## Films that contain zirconium compared by work function and density of states near the Fermi level

The table below gives the work function and density of states near the Fermi level of 9 films that contain zirconium, calculated with r2SCAN in VASP 6.6.1. Before these calculations, the structures had been relaxed with PBEsol, which is not the method used for the values here.

| crystal | crystal structure | film | work function (eV) | DOS within 0.2 eV of the Fermi level (states/eV per atom) |
|---|---|---|---|---|
| ZrNi(001) | Cmcm | 4.0 Å | 3.963 | 0.99 |
| ZrAg(001) | P4/nmm | 13.1 Å | 4.030 | 0.97 |
| Zr3PbSb2(001) | – | 8 Å, Pb at the surface | 3.855 | 0.76 |
| ZrTi4N5(001) | Immm | 7.6 Å | 2.864 | 0.50 |
| Na3Zr3Al2(0001) | – | 10 Å, Na at the surface | 3.196 | 0.82 |
| ZrTi2N3(010) | Immm | 8.7 Å | 2.441 | 0.45 |
| Zr5C2N3(100) | C2/m | 10.9 Å | 2.384 | 0.28 |
| Zr2HfN3(110) | I4/mmm | 4.5 Å | 2.531 | 0.45 |
| Zr3Ru2WSi3(010) | Amm2 | 17.7 Å | 3.970 | 0.47 |

Of all the crystals listed, ZrAg(001) has the largest work function (4.030 eV) and Zr5C2N3(100) the smallest (2.384 eV). A higher density of states near the Fermi level usually goes with a larger work function in this table. This is a tendency, and it has exceptions. Na3Zr3Al2(0001) and Zr3Ru2WSi3(010) run against this: Na3Zr3Al2(0001) has the higher density of states near the Fermi level (0.82 states/eV per atom against 0.47 states/eV per atom), yet its work function is smaller (3.196 eV against 3.970 eV). Averaged over the 4 crystals that contain nitrogen, the work function is 2.555 eV, compared with 3.803 eV for the remaining ones.